The table below lists formation energy and band gap for 13 crystals of space group C222_1, calculated with PBEsol in GPAW.

```
crystal	formation energy (eV/atom)	band gap (eV)
Ga2InSb3	-0.112	0.00
AlGaInAs3	-0.300	0.55
K4ZnBi2	-0.347	0.49
K4ZnP2	-0.366	1.17
BaCaSi4	-0.384	0.00
K4ZnSb2	-0.402	1.02
K4ZnAs2	-0.408	0.87
Fe3CoB4	-0.420	0.00
NaLiAl2Se4	-0.986	2.53
SiCO4	-1.856	6.40
Na2ZnSiO4	-2.141	3.16
GeSnF4	-2.157	3.42
Y3TaO7	-3.499	3.49
```

As a tendency, the crystals whose formation energy is higher show a smaller band gap. K4ZnP2 and Fe3CoB4 do not follow the tendency. The formation energy is -0.366 eV/atom for K4ZnP2 and -0.420 eV/atom for Fe3CoB4, so higher for K4ZnP2, while the band gap of K4ZnP2 (1.17 eV) is larger than that of Fe3CoB4 (0.00 eV). AlGaInAs3 and BaCaSi4 form a further pair that does not follow the tendency. For AlGaInAs3 the formation energy is -0.300 eV/atom and for BaCaSi4 it is -0.384 eV/atom, so the formation energy of AlGaInAs3 is higher. The band gap of AlGaInAs3, 0.55 eV, is still larger than that of BaCaSi4, 0.00 eV. The band gap follows no single direction in the series K4ZnP2 1.17 eV, K4ZnAs2 0.87 eV, K4ZnSb2 1.02 eV, K4ZnBi2 0.49 eV, in which one element descends its group. A mean band gap of 4.35 eV is found for the 3 crystals that contain oxygen, and one of 1.00 eV for the others.